**Net spin moments per atom of crystals that contain titanium**

For 9 crystals that contain titanium, the table gives the net spin moments per atom as calculated with PBE in ABINIT. The structures come from a prior relaxation with PBEsol. The calculations do not produce the mean atomic mass, which follows from the chemical formula.

| crystal | mean atomic mass (u) | net moment per atom (μB) |
|---|---|---|
| Ti2TaVS8 (Cmm2) | 48.7 | 0.117 |
| HfTi2TaO8 (Cmmm) | 48.6 | 0.081 |
| Ti3Ag5 (P4/mmm) | 85.4 | 0.240 |
| HfTi2NbO8 (Cmmm) | 41.3 | 0.073 |
| TiCu (CsCl type) | 55.7 | 0.433 |
| Zr2TiTaO8 (C2/m) | 44.9 | 0.081 |
| TiVCN (P3m1) | 31.2 | 0.000 |
| Ti3VO6 (Pm) | 29.1 | 0.021 |
| BaTiFe2O6 (R3) | 39.3 | 0.000 |

The 5 crystals that contain oxygen have a mean net spin moment per atom of 0.051 μB, and the others one of 0.198 μB. Crystals with a higher mean atomic mass tend to have a larger net spin moment per atom as well, although the trend is not strict. The tendency does not hold for BaTiFe2O6 and Ti3VO6. With a mean atomic mass of 39.3 u, BaTiFe2O6 exceeds Ti3VO6 (29.1 u) in this respect, but its net spin moment per atom of 0.000 μB is smaller than that of Ti3VO6, which is 0.021 μB.